What follows are calculated density of states near the Fermi level, mean nearest-neighbour distance, work function and surface energy for 9 films with (10-10) faces. I did the calculations in the unnamed plane-wave code at the r2SCAN level.

| crystal | crystal structure | film | DOS within 0.2 eV of the Fermi level (states/eV per atom) | mean nearest-neighbour distance (Å) | work function (eV) | surface energy (J/m²) |
|---|---|---|---|---|---|---|
| ZnGaAu(10-10) | P-62m | 6.3 Å | 0.387 | 2.60 | 4.45 | 0.9 |
| Ni2Cu7(10-10) | P-31m | 7.5 Å | 0.605 | 2.42 | 4.30 | 2.1 |
| Ta2NbO6(10-10) | P-3m1 | 6.3 Å | 0.388 | 1.95 | 4.12 | 0.7 |
| Zr6ZnSb2(10-10) | P-62m | 6.6 Å | 1.338 | 2.82 | 3.68 | 1.7 |
| HfCr2(10-10) | P6_3/mmc | 8.6 Å | 1.038 | 2.49 | 3.64 | 2.8 |
| Lu4Zn2CuIr(10-10) | R-3m | 6.9 Å | 0.569 | 2.81 | 3.39 | 1.5 |
| YMgAg(10-10) | P-62m | 13.1 Å | 0.875 | 2.91 | 3.20 | 1.2 |
| MgSc2N(10-10) | P6_3/mmc | 8.3 Å | 0.901 | 2.38 | 3.11 | 1.5 |
| BaMo3Se3(10-10) | P6_3/m | 7.7 Å | 0.309 | 2.72 | 2.52 | 0.4 |

Of all the crystals here, HfCr2(10-10) has the highest surface energy, 2.8 J/m², and BaMo3Se3(10-10) the lowest surface energy, 0.4 J/m². I see a general trend: a higher surface energy usually comes with a higher density of states near the Fermi level. One case that goes against this is Ni2Cu7(10-10) and MgSc2N(10-10): Ni2Cu7(10-10) has the higher surface energy of the two (2.1 J/m² against 1.5 J/m²), yet its density of states near the Fermi level of 0.605 states/eV per atom is lower than the 0.901 states/eV per atom of MgSc2N(10-10).